### Calculated band gaps for crystals that contain gallium

The table lists the band gaps of 8 crystals that contain gallium, calculated with r2SCAN in VASP. All structures were relaxed with PBEsol before these calculations. We obtain the mean atomic mass from the formula, not from the calculations.

```
crystal,structure,mean atomic mass (u),band gap (eV)
GaIn2Bi3,Imm2,154,0.0
GaIn2Te3,P-3m1,114,0.0
Ga2HgSe2,C2/m,100,1.5
Ga2CdO4,spinel,45,2.3
YGa4N5,R-3m,44,1.2
GaN,NiAs type,42,1.8
AlGa5PN5,P3m1,40,0.0
GaB3P2N2,Amm2,24,0.0
```

The table reveals no clear link between the band gap and the mean atomic mass.